## Table of Young's modulus and volume per atom for crystals that contain lithium

For 14 crystals that contain lithium, the Young's modulus and volume per atom were calculated with PBEsol, using VASP, and the results are collected in the table.

| crystal | structure | Young's modulus (GPa) | volume per atom (Å³) |
|---|---|---|---|
| Li2PbO3 | Cmc2_1 | 59.3 | 12.481 |
| Sr6Li2SbAsO12 | R-3 | 137.9 | 13.459 |
| LiAlO2 | P4/mmm | 384.6 | 7.516 |
| LiZnN | P2_1/c | 114.6 | 11.048 |
| Li3TaSe3S | R3m | 14.5 | 29.189 |
| Ba3SrLi4P4 | C2/m | 77.9 | 23.902 |
| CaLiP | P-62m | 102.4 | 18.871 |
| LiLa3 | Cu3Au type | 27.5 | 31.180 |
| NaLiO4 | P2/m | 38.7 | 10.777 |
| Li2Mg2CO | R3m | 125.3 | 11.296 |
| Li8SeO3 | Pm-3m | 89.4 | 10.291 |
| RbLiSe | P4/nmm | 35.9 | 25.787 |
| LiInSe2 | P3m1 | 30.7 | 25.669 |
| LiTlC | half-Heusler | 138.9 | 13.980 |

In most pairs of crystals, the one with the higher Young's modulus has the smaller volume per atom. The Young's modulus of LiTlC is higher than that of NaLiO4, 138.9 GPa compared with 38.7 GPa, and still its volume per atom is larger: 13.980 Å³ for LiTlC, 10.777 Å³ for NaLiO4. The highest Young's modulus in this set belongs to LiAlO2 (384.6 GPa) and the lowest to Li3TaSe3S (14.5 GPa).